The following 8 crystals of space group P-1 were calculated with PET-MAD-S 1.6. The program was UPET 0.3.1. The table shows their shear modulus, formation energy and Debye temperature.

| crystal | shear modulus (GPa) | formation energy (eV/atom) | elastic Debye temperature (K) |
|---|---|---|---|
| Sn2Sb2Te5 | 18.4 | -0.1807 | 176.86 |
| TaNbW2Si8 | 155.6 | -0.3616 | 577.61 |
| Zr3HfSi8 | 93.6 | -0.6358 | 524.74 |
| TiWMoSnS8 | 29.6 | -0.8208 | 300.81 |
| Hf2NbVN4 | 133.6 | -1.5745 | 530.03 |
| AlAuPt2F12 | 15.1 | -1.9503 | 211.65 |
| AlAgPt2F12 | 18.4 | -2.0600 | 245.74 |
| AlCuPt2F12 | 25.1 | -2.0929 | 291.69 |

A trend is visible. Crystals with a higher Debye temperature mostly show a higher shear modulus. Not every pair follows this. AlAuPt2F12 has a Debye temperature of 211.65 K, and Sn2Sb2Te5 one of 176.86 K. The shear modulus of AlAuPt2F12 is lower, however, at 15.1 GPa compared with 18.4 GPa. The series AlCuPt2F12 25.1 GPa, AlAgPt2F12 18.4 GPa, AlAuPt2F12 15.1 GPa follows one group downwards. At each step the shear modulus becomes smaller. Among these crystals, the shear modulus of TaNbW2Si8 is highest, namely 155.6 GPa. That of AlAuPt2F12 is lowest, namely 15.1 GPa. The 3 crystals that contain fluorine have a mean shear modulus of 19.5 GPa. For the others, the mean is 86.2 GPa.